Listed below are the effective electron mass, formation energy and mean nearest-neighbour distance of 11 crystals that contain zirconium. All values were calculated with r2SCAN using the unnamed code. Whether all of these crystals can be made is not shown by calculations of this kind. Some of them exist only on paper.

| crystal | electron mass (mₑ) | formation energy (eV/atom) | mean nearest-neighbour distance (Å) |
|---|---|---|---|
| ZrAl2O5 (Cmcm) | 1.451 | −3.37 | 1.883 |
| Ba3ZrTi2O9 (P4/mmm) | 0.712 | −3.45 | 2.168 |
| ZrSiO4 (F-43m) | 0.665 | −3.20 | 1.675 |
| BaSrZrTiO6 (Pmmm) | 0.663 | −3.49 | 2.166 |
| BaZrAl2O6 (P4/mmm) | 0.655 | −3.16 | 1.998 |
| SrZrAl2O6 (P4/mmm) | 0.650 | −3.23 | 1.979 |
| ZrHf5Ni3Pt3Ge6 (Pmm2) | 0.607 | −0.93 | 2.582 |
| Ba3Zr2HfO9 (P4/mmm) | 0.532 | −3.62 | 2.268 |
| Ba3ZrHf2O9 (P-3m1) | 0.506 | −3.64 | 2.263 |
| Ba4Zr2SnPbO12 (I4/mmm) | 0.296 | −2.90 | 2.258 |
| ZrCdN2 (P3m1) | 0.276 | −0.93 | 2.192 |

Among the crystals listed, the mean nearest-neighbour distance is largest for ZrHf5Ni3Pt3Ge6 at 2.582 Å and smallest for ZrSiO4 at 1.675 Å. Crystals with a larger mean nearest-neighbour distance tend to have a smaller effective electron mass. ZrHf5Ni3Pt3Ge6 does not follow this tendency. Compared with ZrCdN2, it has the larger mean nearest-neighbour distance (2.582 Å against 2.192 Å), but the larger effective electron mass (0.607 mₑ against 0.276 mₑ).